**Computed density and volume per atom for crystals of two elements**

We computed the density and volume per atom of 10 crystals of two elements at the PBE level in VASP, and the table gathers the values. The mean atomic mass in the table is not a calculated quantity. It follows directly from the chemical formula. The densities here are likely slightly too low, since PBE usually gives volumes a little larger than measured.

```json
[
  {"crystal": "BeSi", "structure": "P4/mmm", "density (g/cm³)": 2.76, "volume per atom (Å³)": 11.2, "mean atomic mass (u)": 18.55},
  {"crystal": "MnO", "structure": "Pmmm", "density (g/cm³)": 4.50, "volume per atom (Å³)": 13.1, "mean atomic mass (u)": 35.47},
  {"crystal": "ZnS7", "structure": "Pm-3m", "density (g/cm³)": 3.57, "volume per atom (Å³)": 16.9, "mean atomic mass (u)": 36.23},
  {"crystal": "V3H", "structure": "Cu3Au type", "density (g/cm³)": 5.51, "volume per atom (Å³)": 11.6, "mean atomic mass (u)": 38.46},
  {"crystal": "FeCo2", "structure": "P-6m2", "density (g/cm³)": 8.64, "volume per atom (Å³)": 11.1, "mean atomic mass (u)": 57.90},
  {"crystal": "TaH", "structure": "CsCl type", "density (g/cm³)": 14.09, "volume per atom (Å³)": 10.7, "mean atomic mass (u)": 90.98},
  {"crystal": "Sb5P2", "structure": "P2/m", "density (g/cm³)": 5.94, "volume per atom (Å³)": 26.8, "mean atomic mass (u)": 95.82},
  {"crystal": "La3F", "structure": "Fm-3m", "density (g/cm³)": 6.54, "volume per atom (Å³)": 27.7, "mean atomic mass (u)": 108.93},
  {"crystal": "Ag4Sn", "structure": "Pm-3m", "density (g/cm³)": 6.50, "volume per atom (Å³)": 28.1, "mean atomic mass (u)": 110.04},
  {"crystal": "Rb2Hg", "structure": "P4/mmm", "density (g/cm³)": 3.38, "volume per atom (Å³)": 60.9, "mean atomic mass (u)": 123.84}
]
```

- Looking at the volume per atom, the largest value belongs to Rb2Hg (60.9 Å³) and the smallest to TaH (10.7 Å³).
- Broadly, where the mean atomic mass is higher, the volume per atom is larger too.
- One exception is given by TaH and MnO: the mean atomic mass is higher for TaH (90.98 u) than for MnO (35.47 u), while the volume per atom is smaller for TaH (10.7 Å³) than for MnO (13.1 Å³).